## Poisson's ratio, lattice thermal conductivity at 300 K and elastic constant C12 of crystals that contain silicon

For 7 crystals that contain silicon, the table gives the Poisson's ratio, lattice thermal conductivity at 300 K and elastic constant C12 as calculated with PBEsol in GPAW.

| crystal | structure | Poisson's ratio | lattice thermal conductivity at 300 K (W/(m K)) | C12 (GPa) |
|---|---|---|---|---|
| SiC7 | P-43m | 0.132 | 288 | 161 |
| Si7GeC8 | F-43m | 0.177 | 199 | 136 |
| Si7PbC8 | F-43m | 0.198 | 113 | 130 |
| Si7Ge | P-4m2 | 0.229 | 52 | 34 |
| Si3Ge | P-4m2 | 0.227 | 67 | 32 |
| Si2Ge | I-4m2 | 0.225 | 61 | 30 |
| Si2Sn | I-4m2 | 0.245 | 32 | 28 |

The table shows a tendency for lattice thermal conductivity at 300 K to fall where Poisson's ratio rises. Compare Si3Ge with Si2Ge: Si3Ge has the higher Poisson's ratio, 0.227 against 0.225, while its lattice thermal conductivity at 300 K of 67 W/(m K) is higher than the 61 W/(m K) of Si2Ge. For Poisson's ratio, the values run between 0.132 for SiC7 and 0.245 for Si2Sn. On average, the Poisson's ratio comes to 0.169 for the 3 crystals that contain carbon and to 0.232 for the rest.